Calculated change in volume per atom and distance to the site's neighbours of tellurium-doped crystals

Here we collect the change in volume per atom and distance to the site's neighbours of 13 tellurium-doped crystals. The values come from calculations with PBE, run in the unnamed code.

```
crystal     crystal structure                                                             defect  change in volume (%)  mean distance to neighbours (Å)
AuBr                     Fddd  Te-doped, +2% biaxial strain in the (110) plane, cell of 32 atoms                  0.39                           2.5348
Cs2SnI3Br3               Fmm2                                         Te-doped, cell of 36 atoms                  0.44                           2.8251
AlGa3Sb2P2                 Cm                                         Te-doped, cell of 32 atoms                  0.58                           2.7411
Ga2SbAs                 P-4m2                                         Te-doped, cell of 32 atoms                  1.13                           2.7574
Al6Sb3AsP2                 Cm                                         Te-doped, cell of 48 atoms                  1.14                           2.7945
Ga3InSb4                  R3m                                         Te-doped, cell of 32 atoms                  1.20                           2.8303
TiZn3AgP4               P-43m                                         Te-doped, cell of 36 atoms                  1.27                           2.8103
In3SbAs2                   Pm                                         Te-doped, cell of 24 atoms                  1.38                           2.9522
Cd3As2               P4_2/nmc                                         Te-doped, cell of 40 atoms                  1.64                           2.9093
MgZnSe2                P4/mmm                                         Te-doped, cell of 32 atoms                  1.73                           2.8428
Al2SbAs                  P3m1                                         Te-doped, cell of 36 atoms                  2.01                           2.7854
AlGa2P3                  Imm2                                         Te-doped, cell of 30 atoms                  2.39                           2.6963
GaAs              zinc blende                                         Te-doped, cell of 32 atoms                  2.95                           2.7341
```

The change in volume per atom is largest for Te-doped GaAs, at 2.95 %. It is smallest for Te-doped AuBr, at 0.39 %. In this set, the distance to the site's neighbours does not follow the change in volume per atom in any clear way.